# Tabulated maximum atomic spin moment and volume per atom of crystals that contain oxygen

For 13 crystals that contain oxygen, the maximum atomic spin moment and volume per atom were calculated with PBE in SIESTA. The values are collected in the following table.

| crystal | structure | max. spin moment of an atom (μB) | volume per atom (Å³) |
|---|---|---|---|
| Ca2TiRuO6 | P4/mmm | 0.1 | 11.8 |
| Cr2O3 | R-3c | 2.9 | 9.9 |
| Sr2CrO4 | I4/mmm | 1.8 | 13.2 |
| HfVO4 | P2_1/m | 1.0 | 17.9 |
| VWO4 | Pmn2_1 | 1.5 | 10.8 |
| Ca2VPtO6 | C2/m | 0.9 | 11.4 |
| ZrHf2MoO8 | P2 | 1.6 | 14.1 |
| Cr2CuO4 | I4_1/amd | 2.4 | 10.4 |
| La2AlRuO6 | P4/mmm | 0.4 | 11.9 |
| Ca2CrCl2O2 | I4/mmm | 3.4 | 17.0 |
| Ba2FeSnO6 | Cmmm | 3.4 | 13.9 |
| ZrV3O8 | C2/m | 1.1 | 10.7 |
| HfTiV2O8 | Cm | 1.0 | 12.3 |

Here the maximum atomic spin moment varies without clear regard to the volume per atom. The maximum atomic spin moment of ZrHf2MoO8 is 1.6 μB and that of Ba2FeSnO6 is 3.4 μB, a clear difference, even though their volume per atom is nearly equal at 14.1 Å³ and 13.9 Å³. With PBE, calculated volumes are usually slightly too large, and the densities correspondingly slightly too low.